The following table presents the densities of states near the Fermi level of 15 crystals that contain aluminium, as calculated with PBE using CP2K. The crystal structures used in these calculations had previously been relaxed with PBEsol. The mean atomic mass follows from the formula of each compound and is included for reference, not as a calculated result.

```
crystal              mean atomic mass (u)  DOS within 0.2 eV of the Fermi level (states/eV per atom)
AlB4P5 (R3m)                           23                                                      0.111
YTiAl2O6 (R32)                         29                                                      0.266
Ti3Al5 (Pmmm)                          35                                                      0.580
Al2Ni (CdI2 type)                      38                                                      0.419
Al2Ga (C2/c)                           41                                                      0.379
ZrAl3 (I4/mmm)                         43                                                      0.263
Al2CoCu (Pmn2_1)                       44                                                      0.472
Al3NiCu2 (P4/mmm)                      44                                                      0.217
Al4Te (P4_2/nmc)                       47                                                      0.455
Ti2TaAl5 (Pmm2)                        51                                                      0.467
AlGaIn2As2N2 (Fmm2)                    63                                                      0.239
Ba3Al2Si2 (Immm)                       75                                                      0.460
ZnAlIr4B4 (C2/m)                       90                                                      0.220
Al2Cu2Au3Pd2 (P3m1)                   109                                                      0.344
AlPt (P2_13)                          111                                                      0.162
```

The values of the density of states near the Fermi level span the interval between 0.111 states/eV per atom, found for AlB4P5, and 0.580 states/eV per atom, found for Ti3Al5. The density of states near the Fermi level does not follow the mean atomic mass in any recognizable way across the crystals listed. Taken as a group, the 3 crystals that contain titanium reach a mean density of states near the Fermi level of 0.438 states/eV per atom. The mean for the rest of the table is 0.312 states/eV per atom.